Calculated band gaps of crystals with the zinc-blende structure

Calculations with r2SCAN in GPAW 26.7.0 gave the band gaps of 12 crystals with the zinc-blende structure. These values are collected in the table. The structures used here come from an earlier relaxation with PBE. The mean atomic mass comes from the formula alone. No calculation is needed for it.

| crystal | band gap (eV) | mean atomic mass (u) |
|---|---|---|
| BN | 4.989 | 12.41 |
| AlN | 3.967 | 20.49 |
| GaN | 2.095 | 41.87 |
| AlAs | 1.857 | 50.95 |
| AgI | 1.805 | 117.39 |
| InP | 0.855 | 72.90 |
| SiSn | 0.699 | 73.40 |
| GaSb | 0.149 | 95.74 |
| HfN | 0.000 | 96.25 |
| GeSn | 0.000 | 95.67 |
| AgTe | 0.000 | 117.73 |
| AgS | 0.000 | 69.97 |

Where the band gap is larger, the mean atomic mass is mostly lower. AgI is an exception. Its band gap is larger than that of AgS, 1.805 eV against 0.000 eV. Yet its mean atomic mass is higher, 117.39 u against 69.97 u. The crystals that contain nitrogen number 4. They have a mean band gap of 2.763 eV. For the rest it is 0.671 eV.